Table of minimum optical phonon frequency, maximum zone-centre phonon frequency without LO shift and mean nearest-neighbour distance for crystals with the Heusler structure

In this exercise we look at 10 crystals with the Heusler structure. Their minimum optical phonon frequency, maximum zone-centre phonon frequency without LO shift and mean nearest-neighbour distance were calculated with r2SCAN, using GPAW, and are listed in the table.

| crystal | min. optical phonon at Γ (cm⁻¹) | max. phonon at Γ, no LO shift (cm⁻¹) | mean nearest-neighbour distance (Å) |
|---|---|---|---|
| RbKAu2 | 34.0 | 99 | 3.48 |
| NaLi2Pb | 132.4 | 279 | 3.03 |
| Li2CdGe | 85.1 | 329 | 2.77 |
| LiMg2Pt | 159.0 | 369 | 2.77 |
| LiAg2Ge | 91.2 | 310 | 2.76 |
| LiCdPd2 | 121.1 | 329 | 2.72 |
| LiGa2Pd | 143.2 | 354 | 2.65 |
| LiPd2As | 95.7 | 350 | 2.64 |
| LiGa2Ir | 144.6 | 382 | 2.61 |
| LiAl2Ir | 208.5 | 455 | 2.60 |

In most cases, a crystal with a higher maximum zone-centre phonon frequency without LO shift has a smaller mean nearest-neighbour distance. The tendency does not hold for LiMg2Pt and LiCdPd2: LiMg2Pt has the higher maximum zone-centre phonon frequency without LO shift, 369 cm⁻¹ against 329 cm⁻¹, but a larger mean nearest-neighbour distance, 2.77 Å against 2.72 Å. The mean nearest-neighbour distance ranges from 2.60 Å for LiAl2Ir to 3.48 Å for RbKAu2.